### Point defects in crystals that contain nitrogen: calculated change in volume per atom, distance to the site's neighbours and density of states near the Fermi level

Calculations with TPSS in VASP 6.6.1 provide the change in volume per atom, distance to the site's neighbours and density of states near the Fermi level of the 9 point defects in crystals that contain nitrogen compiled below.

| crystal | crystal structure | defect | change in volume (%) | mean distance to neighbours (Å) | DOS within 0.4 eV of the Fermi level (states/eV per atom) |
|---|---|---|---|---|---|
| TaNbN2 | P-6m2 | 25% V | -2.2 | 2.1682 | 0.21 |
| Hf7TiC4N4 | Pmm2 | W-doped, cell of 32 atoms | -1.0 | 2.2565 | 0.25 |
| ZrHfN2 | P-6m2 | 25% C | 2.0 | 2.2836 | 0.26 |
| InBSbN | P3m1 | Si-doped, cell of 36 atoms | 2.8 | 1.7646 | 0.17 |
| MoN | P6_3mc | 12.5% Sn | 3.5 | 2.3036 | 0.51 |
| Ta2AlMoN2 | P4mm | S-doped, cell of 24 atoms | 4.0 | 2.4293 | 0.46 |
| Zr2InN | P6_3/mmc | 25% P | 5.2 | 2.5051 | 0.43 |
| NbN | NiAs type | 25% F | 8.1 | 2.5598 | 0.56 |
| Ta3Mo3N4 | P4mm | 25% P | 10.7 | 2.6186 | 0.44 |

With 2.6186 Å, Ta3Mo3N4 with 25% P shows the largest distance to the site's neighbours of the crystals listed, whereas Si-doped InBSbN shows the smallest distance to the site's neighbours, 1.7646 Å. In most cases, the distance to the site's neighbours is larger where the change in volume per atom is larger. Comparing Si-doped InBSbN with W-doped Hf7TiC4N4 gives a counterexample. The change in volume per atom of Si-doped InBSbN (2.8 %) exceeds that of W-doped Hf7TiC4N4 (-1.0 %), while the distance to the site's neighbours of Si-doped InBSbN (1.7646 Å) is smaller than that of W-doped Hf7TiC4N4 (2.2565 Å).